The following table gives the formation energy, bulk modulus and mean nearest-neighbour distance of 14 crystals that contain tellurium, as calculated with LDA in CP2K.

```
crystal               formation energy (eV/atom)  bulk modulus (GPa)  mean nearest-neighbour distance (Å)
NiSbTe4 (P2/m)                            -0.053                56.4                                 2.68
Ni4Te3Se (P4mm)                           -0.115                56.5                                 2.43
Ge4TeSe3 (R3m)                            -0.163                49.6                                 2.65
SnSb2Te2Se2 (R3m)                         -0.209                44.2                                 2.90
GeSn2TeSe3 (Cm)                           -0.220                51.0                                 2.77
Pb4Te3S (Pm-3m)                           -0.366                52.2                                 3.12
PbTe (rock salt)                          -0.371                49.0                                 3.18
Ga3InTe2Se2 (P3m1)                        -0.387                29.7                                 2.55
Sn4TeSeS6 (R3m)                           -0.401                43.6                                 2.60
Pb4TeSe2S (Pmmm)                          -0.481                58.0                                 2.97
Al2TeSe (R3m)                             -0.514                28.8                                 2.53
Al4TeSeS2 (P3m1)                          -0.712                32.6                                 2.42
Y2Ge2Te5 (P-3m1)                          -0.794                37.5                                 2.94
Na2Te (antifluorite)                      -0.916                21.2                                 3.10
```

The bulk modulus ranged from 21.2 GPa for Na2Te to 58.0 GPa for Pb4TeSe2S. A tendency was apparent for the formation energy to be higher in crystals whose bulk modulus was higher.

This did not hold for Pb4TeSe2S and SnSb2Te2Se2. The bulk modulus of Pb4TeSe2S, 58.0 GPa, exceeded that of SnSb2Te2Se2, 44.2 GPa, but the formation energy of Pb4TeSe2S was lower, at -0.481 eV/atom against -0.209 eV/atom. Separating the 3 crystals that contain lead from the others gave a mean bulk modulus of 53.1 GPa for the former and 41.0 GPa for the latter.